## Volume per atom and formation energy for a set of crystals that contain aluminium

The following table presents calculated values of the volume per atom and formation energy for 16 crystals that contain aluminium. The calculations were performed in SevenNet 0.13.0 with SevenNet-0. The mean atomic mass requires no calculation. It is obtained from the formula of each crystal. Whether each of these crystals can actually be prepared is not determined by calculations of this type, and several exist only on paper.

<table>
<tr><th>crystal</th><th>structure</th><th>mean atomic mass (u)</th><th>volume per atom (Å³)</th><th>formation energy (eV/atom)</th></tr>
<tr><td>Zr3AlIn2</td><td>P4/mmm</td><td>88</td><td>21.4</td><td>-0.40</td></tr>
<tr><td>PrAl2Ga2</td><td>I4/mmm</td><td>67</td><td>20.3</td><td>-0.46</td></tr>
<tr><td>Al2Pt</td><td>antifluorite</td><td>83</td><td>17.5</td><td>-0.95</td></tr>
<tr><td>AlIn4SbP4</td><td>Cm</td><td>73</td><td>26.9</td><td>-0.24</td></tr>
<tr><td>Al2Ga5Sb4As3</td><td>R3m</td><td>80</td><td>27.3</td><td>-0.24</td></tr>
<tr><td>Mg4AlSb</td><td>R-3m</td><td>41</td><td>26.0</td><td>-0.09</td></tr>
<tr><td>Al2GaSb2As</td><td>P3m1</td><td>74</td><td>27.8</td><td>-0.26</td></tr>
<tr><td>AlInSbAs</td><td>Pmm2</td><td>85</td><td>29.6</td><td>-0.25</td></tr>
<tr><td>ScAl3N4</td><td>P3m1</td><td>23</td><td>11.5</td><td>-1.45</td></tr>
<tr><td>Al4CuRu</td><td>P4/nmm</td><td>45</td><td>16.8</td><td>-0.30</td></tr>
<tr><td>LaTa2AlO8</td><td>C2</td><td>55</td><td>13.7</td><td>-2.99</td></tr>
<tr><td>Al3GaCd4As4S4</td><td>R3m</td><td>64</td><td>24.5</td><td>-0.57</td></tr>
<tr><td>LaAl2BiO6</td><td>R32</td><td>50</td><td>11.1</td><td>-2.71</td></tr>
<tr><td>AlNi3</td><td>P-3m1</td><td>51</td><td>11.7</td><td>-0.19</td></tr>
<tr><td>AlGaW2S8</td><td>Cm</td><td>60</td><td>20.1</td><td>-0.58</td></tr>
<tr><td>RbAlO2</td><td>Pna2_1</td><td>36</td><td>16.2</td><td>-2.57</td></tr>
</table>

- As a general tendency, rather than a rule, the crystals with a larger volume per atom are also those with a higher mean atomic mass.
- The tendency does not hold for Mg4AlSb and Al2Pt. The volume per atom is 26.0 Å³ for Mg4AlSb and 17.5 Å³ for Al2Pt, but the mean atomic mass of Mg4AlSb, 41 u, is lower than the 83 u of Al2Pt.
- Another case of this kind concerns Al2GaSb2As and Zr3AlIn2. Of the two, Al2GaSb2As has the larger volume per atom, 27.8 Å³ as opposed to 21.4 Å³, whereas its mean atomic mass is lower: 74 u against 88 u for Zr3AlIn2.